The table lists electron affinity, ionisation energy and minimum direct gap for 14 films with (100) faces. All values were calculated with RPBE in SIESTA. Before these calculations, the crystal structures had been relaxed with another method, PBE.

\begin{tabular}{lrrrrr}
\hline
crystal & crystal structure & film & electron affinity (eV) & ionisation energy (eV) & minimum direct gap (eV) \\
\hline
KMgAs(100) & P4/nmm & 4.6 Å & 0.8 & 2.27 & 1.507 \\
In5AsP4(100) & Imm2 & 4.2 Å & 3.2 & 5.14 & 1.926 \\
ZrO2(100) & Pca2\_1 & 13.3 Å & 3.3 & 6.90 & 3.640 \\
YTaO4(100) & P2\_1 & 15.5 Å & 3.4 & 6.40 & 3.035 \\
LiGeBO4(100) & I-4 & 6.8 Å & 3.5 & 6.96 & 3.497 \\
Ga2InAs3(100) & I-4m2 & 4.2 Å & 3.5 & 4.89 & 1.364 \\
Al4GaAs5(100) & Imm2 & 8.1 Å & 3.8 & 5.12 & 1.281 \\
AlGa4P5(100) & I-4m2 & 7.8 Å & 3.9 & 5.24 & 1.894 \\
Al5As4P(100) & Imm2 & 8.0 Å & 3.9 & 5.22 & 1.325 \\
Ga3As2N(100) & I-4m2 & 3.8 Å & 4.1 & 4.49 & 0.348 \\
Ga2In3As2P3(100) & Imm2 & 6.2 Å & 4.4 & 4.86 & 0.895 \\
Ga2O3(100) & C2/m & 12.1 Å & 4.8 & 6.86 & 2.058 \\
SiO2(100) & C222\_1 & 13.1 Å & 5.0 & 6.41 & 1.451 \\
SnSiO4(100) & P-42\_1m & 4.5 Å & 5.1 & 7.73 & 2.584 \\
\hline
\end{tabular}

Look at ionisation energy and minimum direct gap side by side. A higher ionisation energy usually comes with a larger minimum direct gap. One exception is Al4GaAs5(100) compared with KMgAs(100). The ionisation energy of Al4GaAs5(100) is higher (5.12 eV against 2.27 eV). Its minimum direct gap, 1.281 eV, is still smaller than the 1.507 eV of KMgAs(100). This is not the only exception. SiO2(100) has a higher ionisation energy than In5AsP4(100), at 6.41 eV against 5.14 eV. But the minimum direct gap of SiO2(100) is smaller than that of In5AsP4(100): 1.451 eV compared with 1.926 eV.